Crystals of space group P-31m: calculated formation energy and volume per atom

We calculated formation energy and volume per atom for 17 crystals of space group P-31m. The method was PBEsol, and the program was VASP. The mean atomic mass column is derived from the formula alone.

```
crystal,mean atomic mass (u),formation energy (eV/atom),volume per atom (Å³)
Li2MnF6,20,-2.6621,9.7
NiAs2O6,34,-1.1729,9.7
PdAs2O6,39,-1.0140,10.5
PtAs2O6,49,-0.9012,10.6
CdAs2O6,40,-1.3609,11.2
LiAlPb2O6,54,-1.4615,11.4
V6PN2,41,-0.8045,11.6
ScGaCu2O4,38,-1.8911,11.8
In2MoO6,47,-1.7183,11.8
CaW2O6,56,-2.3168,12.9
Ta2N,125,-1.0667,13.1
Nb2N,67,-1.1049,13.2
SrPt2O6,64,-1.1240,14.0
CaPbSb4O12,51,-1.7609,14.1
SrW2O6,61,-2.3070,14.2
AuPdSn2,135,-0.3815,20.9
Zr10AlSnPb6,128,-0.4400,22.0
```

The volume per atom and the mean atomic mass tend to rise together. ScGaCu2O4 and PtAs2O6 go against the tendency. The volume per atom is larger for ScGaCu2O4, at 11.8 Å³ against 10.6 Å³. Its mean atomic mass is still lower, at 38 u against 49 u. In the series NiAs2O6 9.7 Å³, PdAs2O6 10.5 Å³, PtAs2O6 10.6 Å³, one element moves down a group. The volume per atom rises at each step.

Some of these crystals exist only on paper. Calculations like these cannot show which of them can be made.